For 9 crystals that contain sulfur, the volumes per atom were calculated with LDA in VASP 6.6.1. The values are given below. The mean atomic mass is not a calculated result. It follows from the formula.

| crystal | mean atomic mass (u) | volume per atom (Å³) |
|---|---|---|
| ReSeS (R3m) | 99 | 17.7 |
| ZnHgSeS (P4/mmm) | 94 | 19.1 |
| CrAgTeS (R3m) | 80 | 19.8 |
| PtSn2Se2S4 (P3m1) | 80 | 21.0 |
| Ag3SbS3 (R3c) | 77 | 20.4 |
| MgSnSeS (R3m) | 64 | 21.7 |
| Ge5Sn2S7 (C2/m) | 59 | 20.1 |
| Ge2SeS3 (R-3m) | 53 | 19.4 |
| Zn8SeS7 (P3m1) | 52 | 19.0 |

Sorting by the volume per atom gives no clear ordering of the mean atomic mass. Volume per atom: maximum for MgSnSeS (21.7 Å³), minimum for ReSeS (17.7 Å³).